Listed below are 11 crystals of two elements together with their bulk modulus, elastic constant C11 and mean nearest-neighbour distance. These quantities were computed with PET-OMat-S, and the calculations were run in UPET 0.3.1.

```
crystal    structure  bulk modulus (GPa)  C11 (GPa)  mean nearest-neighbour distance (Å)
MoB2        P6_3/mmc                 308      583.1                                1.935
SnSe2          I-42d                   8       16.1                                2.577
ScPd5          F-43m                 141      196.3                                2.756
TaAl          P4/mmm                 153      333.4                                2.824
SnAs       rock salt                  66      163.0                                2.898
LaSb       rock salt                  50      120.3                                3.274
NiMo3     Cu3Au type                 219      228.3                                2.734
OsSi           P2_13                 206      233.3                                2.372
CoCu3           R-3m                 153      261.8                                2.521
CaAl2    cubic Laves                  54      108.1                                2.998
Cr3Si          Fm-3m                 159      235.3                                2.483
```

The table shows a tendency for the elastic constant C11 to increase along with the bulk modulus, such that crystals with a higher bulk modulus mostly have a higher elastic constant C11. A counterexample is provided by NiMo3 and TaAl. With a bulk modulus of 219 GPa, NiMo3 exceeds the 153 GPa of TaAl in this respect, yet its elastic constant C11 is lower: 228.3 GPa, as opposed to 333.4 GPa for TaAl. Another exception concerns OsSi, whose bulk modulus of 206 GPa is higher than the 153 GPa of CoCu3, while its elastic constant C11 of 233.3 GPa is nonetheless lower than the 261.8 GPa of CoCu3.